This table contains calculated maximum atomic spin moment, density of states near the Fermi level, maximum shift of a host atom and outward shift of the neighbours for 9 point defects in crystals that contain manganese. Method: r2SCAN. Code: VASP.

```
crystal     crystal structure                                      defect  max. spin moment of an atom (μB)  DOS within 0.4 eV of the Fermi level (states/eV per atom)  max. shift of a host atom (Å)  mean outward shift of neighbours (Å)
MnPtSb           half-Heusler                Pt vacancy, cell of 23 atoms                             4.170                                                       0.34                           0.14                                  -0.1
MnPd                CsCl type                Mn vacancy, cell of 31 atoms                             4.193                                                       0.43                           0.06                                  -0.1
Mn2AlGaSn2               P4mm                Ga vacancy, cell of 23 atoms                             3.565                                                       0.47                           0.14                                   0.0
MnNiSb           half-Heusler                Sb vacancy, cell of 23 atoms                             4.021                                                       0.36                           0.06                                   0.1
MnB2                   P6/mmm                 B vacancy, cell of 23 atoms                             2.973                                                       0.26                           0.03                                   0.0
MnSi                    P2_13                Si vacancy, cell of 31 atoms                             2.772                                                       0.43                           0.05                                   0.0
MnAuSn           half-Heusler                Au vacancy, cell of 23 atoms                             4.255                                                       0.33                           0.17                                  -0.2
La2MnSb4                P-4m2  Sb vacancy (site 2 of 3), cell of 27 atoms                             4.038                                                       0.38                           0.06                                   0.0
MnAlGe                 P4/nmm         Al-on-Ge antisite, cell of 24 atoms                             2.505                                                       0.35                           0.04                                   0.0
```

The maximum shift of a host atom is largest for the Au vacancy in MnAuSn and smallest for the B vacancy in MnB2, at 0.17 Å and 0.03 Å respectively. Crystals with a larger maximum atomic spin moment tend to have a larger maximum shift of a host atom. An exception is the Mn vacancy in MnPd: its maximum atomic spin moment is larger than that of the Ga vacancy in Mn2AlGaSn2 (4.193 μB against 3.565 μB), yet its maximum shift of a host atom is smaller (0.06 Å against 0.14 Å). The Pt vacancy in MnPtSb (maximum atomic spin moment 4.170 μB) and the Mn vacancy in MnPd (maximum atomic spin moment 4.193 μB) are nearly equal in maximum atomic spin moment but not in maximum shift of a host atom, which is 0.14 Å for the Pt vacancy in MnPtSb and 0.06 Å for the Mn vacancy in MnPd.